I calculated the maximum shift of a host atom and gap between filled and empty levels for 18 point defects in crystals that contain titanium with r2SCAN, using the unnamed code, and put the results in the table below.

```json
[
  {"crystal": "Ti2Pt2SiGe", "crystal structure": "R3m", "defect": "Ge vacancy, cell of 23 atoms", "max. shift of a host atom (Å)": 0.07, "gap between filled and empty levels (eV)": 0.000},
  {"crystal": "BaTiAg2S4", "crystal structure": "I222", "defect": "Ti-on-Ag antisite, cell of 32 atoms", "max. shift of a host atom (Å)": 1.04, "gap between filled and empty levels (eV)": 0.278},
  {"crystal": "PbTiO3", "crystal structure": "P4mm", "defect": "Pb-on-Ti antisite, cell of 30 atoms", "max. shift of a host atom (Å)": 0.32, "gap between filled and empty levels (eV)": 1.910},
  {"crystal": "ZrTi3O8", "crystal structure": "Pm", "defect": "Ti vacancy (site 2 of 3), cell of 23 atoms", "max. shift of a host atom (Å)": 1.48, "gap between filled and empty levels (eV)": 0.594},
  {"crystal": "TiSi2O6", "crystal structure": "C222", "defect": "Si-on-Ti antisite, cell of 36 atoms", "max. shift of a host atom (Å)": 0.26, "gap between filled and empty levels (eV)": 4.518},
  {"crystal": "ZrHf2TiO8", "crystal structure": "I-4", "defect": "Hf-on-Ti antisite, cell of 48 atoms", "max. shift of a host atom (Å)": 0.14, "gap between filled and empty levels (eV)": 3.864},
  {"crystal": "Ba2TiSnO6", "crystal structure": "Amm2", "defect": "Sn-on-Ti antisite, cell of 40 atoms", "max. shift of a host atom (Å)": 0.14, "gap between filled and empty levels (eV)": 2.927},
  {"crystal": "CaTi2PbO6", "crystal structure": "P4mm", "defect": "Ca-on-Ti antisite (site 2 of 2), cell of 40 atoms", "max. shift of a host atom (Å)": 0.29, "gap between filled and empty levels (eV)": 0.000},
  {"crystal": "TiS3", "crystal structure": "–", "defect": "S vacancy (3-fold site), sheet, cell of 31 atoms", "max. shift of a host atom (Å)": 0.98, "gap between filled and empty levels (eV)": 0.655},
  {"crystal": "ZrTi2Pb3O9", "crystal structure": "Cmm2", "defect": "Zr-on-Ti antisite, cell of 30 atoms", "max. shift of a host atom (Å)": 0.15, "gap between filled and empty levels (eV)": 2.663},
  {"crystal": "HfTi2VO8", "crystal structure": "Pm", "defect": "Ti vacancy (site 1 of 2), cell of 23 atoms", "max. shift of a host atom (Å)": 0.43, "gap between filled and empty levels (eV)": 0.560},
  {"crystal": "HfTi3O8", "crystal structure": "Immm", "defect": "Ti vacancy (site 1 of 2), cell of 35 atoms", "max. shift of a host atom (Å)": 0.58, "gap between filled and empty levels (eV)": 0.000},
  {"crystal": "Sr2TiO4", "crystal structure": "Immm", "defect": "Sr vacancy, −0.75% biaxial strain in the (100) plane, cell of 34 atoms", "max. shift of a host atom (Å)": 0.25, "gap between filled and empty levels (eV)": 0.102},
  {"crystal": "Hf2TiVO8", "crystal structure": "Cm", "defect": "O vacancy (next to 2 Hf and 1 V), cell of 35 atoms", "max. shift of a host atom (Å)": 0.23, "gap between filled and empty levels (eV)": 0.452},
  {"crystal": "MgTiO3", "crystal structure": "–", "defect": "Mg-on-Ti antisite, sheet, cell of 30 atoms", "max. shift of a host atom (Å)": 0.27, "gap between filled and empty levels (eV)": 0.064},
  {"crystal": "ZrHfTi2O8", "crystal structure": "Pmm2", "defect": "Hf-on-Ti antisite (site 2 of 2), cell of 24 atoms", "max. shift of a host atom (Å)": 0.17, "gap between filled and empty levels (eV)": 2.582},
  {"crystal": "TiCoSb", "crystal structure": "half-Heusler", "defect": "Ti vacancy, cell of 23 atoms", "max. shift of a host atom (Å)": 0.02, "gap between filled and empty levels (eV)": 0.000},
  {"crystal": "Ti3O", "crystal structure": "P-31c", "defect": "B interstitial, cell of 49 atoms", "max. shift of a host atom (Å)": 0.02, "gap between filled and empty levels (eV)": 0.000}
]
```

There's no clear trend linking the maximum shift of a host atom to the gap between filled and empty levels among these crystals. For the 4 crystals that contain zirconium, the mean gap between filled and empty levels is 2.426 eV. For all the others it is 0.819 eV.